# The band gaps of crystals of space group P2_1/c

Here we compare 14 crystals of space group P2_1/c by their band gaps. The values are not measured but calculated, with PBE in VASP. All structures had first been relaxed with PBEsol, and the calculations were then done on them. Unlike the other columns, the mean atomic mass was not calculated but taken from the formula. With PBE, calculated band gaps usually come out smaller than measured ones.

<table>
<tr><th>crystal</th><th>mean atomic mass (u)</th><th>band gap (eV)</th></tr>
<tr><td>MgAlPO5</td><td>20</td><td>5.17</td></tr>
<tr><td>CaMgO4</td><td>21</td><td>3.59</td></tr>
<tr><td>La2ScInO6</td><td>53</td><td>4.28</td></tr>
<tr><td>IrCS4</td><td>55</td><td>0.00</td></tr>
<tr><td>ZrHfO4</td><td>56</td><td>3.77</td></tr>
<tr><td>WO3</td><td>58</td><td>1.68</td></tr>
<tr><td>TaIrO4</td><td>73</td><td>0.29</td></tr>
<tr><td>BaGa2As2</td><td>85</td><td>1.23</td></tr>
<tr><td>TaInSe2S2</td><td>86</td><td>0.00</td></tr>
<tr><td>MnTeSe</td><td>87</td><td>0.00</td></tr>
<tr><td>PdPtSe2S2</td><td>87</td><td>0.33</td></tr>
<tr><td>WMoC</td><td>97</td><td>0.00</td></tr>
<tr><td>CoCuTe4</td><td>105</td><td>0.00</td></tr>
<tr><td>PdPtTe4</td><td>135</td><td>0.00</td></tr>
</table>

Dividing the table into the 6 crystals that contain oxygen and those that do not gives mean band gap values of 3.13 eV and 0.20 eV respectively. As a rule, though not always, the crystals whose band gap is larger are those whose mean atomic mass is lower. Not every pair fits, however. For PdPtSe2S2 and IrCS4 the band gap is 0.33 eV and 0.00 eV, and the mean atomic mass is 87 u and 55 u, so the larger band gap here goes with the higher mean atomic mass.